The table lists band gap and effective electron mass for 6 crystals of space group C222, calculated with PW91 in GPAW. The structures used here are PBEsol relaxations. The mean atomic mass is not a calculated result. It follows from the formula.

| crystal | band gap (eV) | electron mass (mₑ) | mean atomic mass (u) |
|---|---|---|---|
| TiSi3O8 | 3.1 | 3.40 | 21.7 |
| Hf3TiO8 | 3.1 | 0.94 | 59.3 |
| Zr3TiO8 | 3.0 | 0.83 | 37.5 |
| GeC2O6 | 4.3 | 0.77 | 21.4 |
| Si2GeO6 | 4.7 | 0.54 | 25.0 |
| Al2SbAs | 1.2 | 0.20 | 62.7 |

The mean atomic mass and the band gap tend to move in opposite directions: a higher mean atomic mass mostly comes with a smaller band gap. The trend fails for Hf3TiO8 against Zr3TiO8. Mean atomic mass: 59.3 u and 37.5 u. Band gap: 3.1 eV and 3.0 eV. So Hf3TiO8 has the higher mean atomic mass, yet its band gap is larger. Of all crystals here, Si2GeO6 has the largest band gap and Al2SbAs the smallest. Measured band gaps are usually larger than those calculated with PW91.